Table of bulk modulus and Young's modulus for crystals of space group P1

Below are the bulk modulus and Young's modulus of 13 crystals of space group P1. All values were calculated with MACE-MPA-0 using MACE.

| crystal | bulk modulus (GPa) | Young's modulus (GPa) |
|---|---|---|
| ZnBe10CdO12 | 172 | 230.3 |
| Sc2Al4GaInO12 | 155 | 194.8 |
| TaNbSb2O10 | 118 | 183.3 |
| Al5Ga3C2O8 | 108 | 139.3 |
| CoCu2Ag2Rh3 | 146 | 138.3 |
| Sc2AlIn3N6 | 123 | 132.8 |
| Li4Ge3SnN4O4 | 76 | 125.9 |
| BiSbAsPO10 | 59 | 83.0 |
| La8Se3S5O4 | 70 | 79.2 |
| KBa2Na3Sn2O8 | 50 | 75.1 |
| Al3Ga4InSb8 | 49 | 63.2 |
| GaAuGeTeSe3 | 29 | 37.3 |
| Rb8SiGeO8 | 33 | 19.4 |

Where the Young's modulus is higher, the bulk modulus tends to be higher too. Not every pair follows this. For TaNbSb2O10, the Young's modulus is higher than for CoCu2Ag2Rh3 (183.3 GPa against 138.3 GPa), but the bulk modulus is lower (118 GPa against 146 GPa). With 172 GPa, ZnBe10CdO12 has the highest bulk modulus listed, while GaAuGeTeSe3 has the lowest at 29 GPa.